We calculated the Poisson's ratio, density and shear modulus of 10 crystals of space group Pm that contain selenium using MACE-MPA-0+D3(BJ) as implemented in MACE 0.3.16, and the results are collected in the following table.

| crystal | Poisson's ratio | density (g/cm³) | shear modulus (GPa) |
|---|---|---|---|
| Sb4Te2SeS3 | 0.3692 | 5.47 | 7 |
| GaIn7Te4Se4 | 0.2812 | 5.52 | 12 |
| Ga2In6Te3Se5 | 0.2804 | 5.47 | 13 |
| Sb8SeS11 | 0.2836 | 4.80 | 15 |
| Bi2Sb2Te3Se3 | 0.2790 | 7.08 | 16 |
| Bi2Sb2TeSe2S3 | 0.3040 | 6.42 | 16 |
| ZrHfTi2Se8 | 0.3105 | 6.50 | 31 |
| W2Mo2TeSe7 | 0.2590 | 8.18 | 32 |
| W3MoTe2Se2S4 | 0.2391 | 8.21 | 37 |
| W2Mo2SeS7 | 0.2366 | 6.62 | 42 |

Of all entries, W3MoTe2Se2S4 shows the highest density, 8.21 g/cm³, and Sb8SeS11 the lowest, 4.80 g/cm³. In general, a higher density goes along with a higher shear modulus in this set.

For GaIn7Te4Se4 and Sb8SeS11 the tendency does not hold. With 5.52 g/cm³, the density of GaIn7Te4Se4 is higher than the 4.80 g/cm³ of Sb8SeS11, yet its shear modulus, 12 GPa, is lower than 15 GPa. Another case of this kind is W2Mo2TeSe7, whose density of 8.18 g/cm³ exceeds the 6.62 g/cm³ of W2Mo2SeS7, yet whose shear modulus of 32 GPa is lower than the corresponding 42 GPa. The 3 crystals that contain molybdenum have a mean density of 7.67 g/cm³, while the remaining ones average 5.89 g/cm³. With densities of 6.42 g/cm³ and 6.50 g/cm³, Bi2Sb2TeSe2S3 and ZrHfTi2Se8 are nearly alike in this respect, whereas their shear moduli, 16 GPa and 31 GPa, are clearly not. It should be kept in mind that calculations of this kind leave open whether every one of these crystals can be made, as some exist only on paper.